# Calculated density, volume per atom, band gap and effective electron mass for crystals that contain silicon

This table covers 12 crystals that contain silicon. Listed are density, volume per atom, band gap and effective electron mass, calculated at the HSE06 level with the unnamed code.

```
crystal                    density (g/cm³)  volume per atom (Å³)  band gap (eV)  electron mass (mₑ)
Si3Sn3N8 (Cc)                        4.934                13.281            2.9                 0.4
Si6GeSn5N16 (P1)                     4.857                12.928            3.2                 0.4
Si3GeSn2N8 (Cc)                      4.765                12.603            3.5                 0.4
Si3Ge2SnN8 (Cc)                      4.564                11.961            4.3                 0.4
TiSiC2 (P-4m2)                       3.562                11.651            1.6                 0.5
Si3Ge3N8 (Cc)                        4.319                11.376            4.9                 0.4
SiGe2Sn3N8 (Cm)                      6.827                11.146            2.1                 0.2
Si2GeSn3N8 (Cm)                      6.519                10.861            2.5                 0.3
BaSiO3 (cubic perovskite)            6.590                10.755            3.3                 0.3
Si3Sn3N8 (Imm2)                      6.194                10.578            2.9                 0.3
Li6Si2SnF18 (P3)                     3.254                10.556            8.7                 1.4
Li2SiF6 (P321)                       2.900                 9.922           10.9                 0.7
```

SiGe2Sn3N8 has the highest density, 6.827 g/cm³, and Li2SiF6 the lowest, 2.900 g/cm³. Density and effective electron mass tend to move in opposite directions: where density is higher, effective electron mass is usually smaller. Compare Li6Si2SnF18 and Li2SiF6: Li6Si2SnF18 has the higher density (3.254 g/cm³, 2.900 g/cm³), yet its effective electron mass of 1.4 mₑ is larger than that of Li2SiF6, 0.7 mₑ. Mean density is 5.372 g/cm³ for the 8 crystals that contain nitrogen and 4.077 g/cm³ for the rest.